Computed density and volume per atom of crystals that contain chromium

We calculated density and volume per atom for 14 crystals that contain chromium. The method was MACE-MPA-0. The program was MACE 0.3.16. The results are listed below. The column of mean atomic mass comes from the chemical formula alone.

```
crystal	structure	density (g/cm³)	volume per atom (Å³)	mean atomic mass (u)
CrIr	P4/mmm	15.2	13.32	122.11
CrAgTe2	R3m	6.4	26.76	103.77
Cr2Te3	R-3	6.3	25.75	97.36
Cr2NiTe4	C2/m	6.9	22.99	96.16
CrMo	CsCl type	9.0	13.71	73.97
VCr2AlSe6	R3	5.3	20.61	65.57
YCr2BiO6	R3	6.4	12.92	49.79
CrAgO2	R-3m	6.3	12.69	47.97
LaCrTeO6	P-31c	5.6	13.71	46.06
ZrCr2MoN4	P3m1	7.3	9.90	43.40
CrCoSi2	P2_1	6.0	11.58	41.77
CrSi	P2_13	5.3	12.53	40.04
CrFeCN	P3m1	6.1	9.16	33.46
MgCr2O4	spinel	4.2	10.85	27.47
```

Crystals with a higher mean atomic mass mostly have a larger volume per atom as well. CrIr and Cr2NiTe4 run against this tendency. The mean atomic mass of CrIr is higher, at 122.11 u against 96.16 u. Yet its volume per atom is smaller, at 13.32 Å³ against 22.99 Å³.